# Band gaps for a set of crystals that contain bismuth

For this exercise I calculated the band gaps of 10 crystals that contain bismuth with r2SCAN, running VASP, and collected the results in the table below. All calculations start from structures relaxed with another method, PBE+D3(BJ). Unlike the other columns, the mean atomic mass needs no calculation beyond the formula.

| crystal | structure | band gap (eV) | mean atomic mass (u) |
|---|---|---|---|
| Bi2Te3 | R-3m | 0.47 | 160.2 |
| In2NiBi2 | I4mm | 0.00 | 141.3 |
| SnBi2Sb2Te7 | P-3m1 | 0.23 | 139.4 |
| Bi2Sb2Te5Se | Cm | 0.00 | 137.8 |
| Bi2Sb2Te3Se3 | R3m | 0.28 | 128.1 |
| Ga2BiSbTe6 | Pm | 0.18 | 123.6 |
| AuBiO2 | P4mm | 0.00 | 109.5 |
| ScBiTeSe2 | R3m | 0.93 | 107.9 |
| NaBiCl4 | C2/m | 3.05 | 62.3 |
| Ca3TaBiO7 | I4mm | 0.00 | 51.8 |

The mean atomic mass and band gap columns show no clear relation to each other.